For 16 crystals that contain nickel we calculated the Fermi velocity, degree of spin polarisation near the Fermi level and maximum atomic spin moment with PBE, running Quantum ESPRESSO, and the results are summarised below.

```
crystal	structure	mean Fermi velocity (×10⁵ m/s)	degree of spin polarisation (%)	max. spin moment of an atom (μB)
MnNi2	I4/mmm	2.951	13	3.257
FeNiPdIr	Pmmm	3.367	6	3.120
FeCoNi2	F-43m	2.200	72	2.754
Fe2CoNi	R3m	2.396	69	2.617
CrFe2Ni	P4mm	3.160	0	2.488
CoNiPt2	Pmm2	2.843	63	1.970
NiO	zinc blende	2.314	69	1.485
CdNiS2	R3m	3.030	36	0.831
Ni2PdPt	P4/mmm	2.664	70	0.827
ZnCoNiSn	P4mm	4.419	6	0.763
GaNi2Ru	Heusler	1.668	45	0.706
NiSnPF	P4/mmm	2.300	80	0.704
Ni3Ir	R-3m	2.296	42	0.684
NiCuIr	P3m1	2.862	18	0.563
TiCoNiAg	P4mm	2.474	16	0.308
MnAlNiSi	F-43m	2.570	37	0.187
```

Of these crystals, ZnCoNiSn has the highest Fermi velocity, at 4.419 ×10⁵ m/s, whilst GaNi2Ru has the lowest Fermi velocity, at 1.668 ×10⁵ m/s. On the whole, the degree of spin polarisation near the Fermi level is lower where the Fermi velocity is higher.

Not every pair fits. Ni2PdPt has a Fermi velocity of 2.664 ×10⁵ m/s and Ni3Ir one of 2.296 ×10⁵ m/s, yet the degree of spin polarisation near the Fermi level of Ni2PdPt (70 %) is higher than that of Ni3Ir (42 %). CoNiPt2 and NiCuIr are close in Fermi velocity, 2.843 ×10⁵ m/s against 2.862 ×10⁵ m/s, but not in degree of spin polarisation near the Fermi level, 63 % against 18 %. Calculations of this kind do not show whether all of these crystals can be made, and some exist only on paper.